## Mean nearest-neighbour distance and formation energy of crystals that contain selenium

The mean nearest-neighbour distance and formation energy tabulated here were calculated for 14 crystals that contain selenium. The calculations used PET-MAD-S 1.6+D3(BJ) and were run in UPET. The mean atomic mass listed here requires no calculation beyond averaging the atomic masses in the formula.

```
crystal,structure,mean nearest-neighbour distance (Å),mean atomic mass (u),formation energy (eV/atom)
Hf2Se3S,P-3m1,2.623,104.33,-1.634
W2TeSe3,P-3m1,2.565,122.03,-0.469
Ga2CuAgTe3Se,P1,2.510,96.58,-0.321
MgZn4Se4S,Imm2,2.423,63.38,-1.017
Zn4HgSe2S3,R3m,2.366,71.62,-0.805
Cs2HgSe2,Pbam,2.925,124.87,-1.056
Ge4SeS7,P3m1,2.419,49.49,-0.346
BaSrH3Se6N,P-62c,1.893,59.65,-0.588
Al3Ga5Se8,P3m1,2.449,66.33,-0.741
AlIn3Se4,P1,2.548,85.92,-0.708
MoSeS,P3m1,2.456,68.99,-0.903
Cu2ZnSnSe4,I-42m,2.425,78.38,-0.459
Bi2Sb2Se3S3,Pm,2.769,99.46,-0.385
Al2AsPSe4S4,P2,2.201,50.33,-0.555
```

There is no evident trend linking the formation energy to the mean atomic mass across these entries. The formation energy ranges from -1.634 eV/atom for Hf2Se3S up to -0.321 eV/atom for Ga2CuAgTe3Se.

These results do not establish that all the crystals listed can be made, and some of them exist only on paper.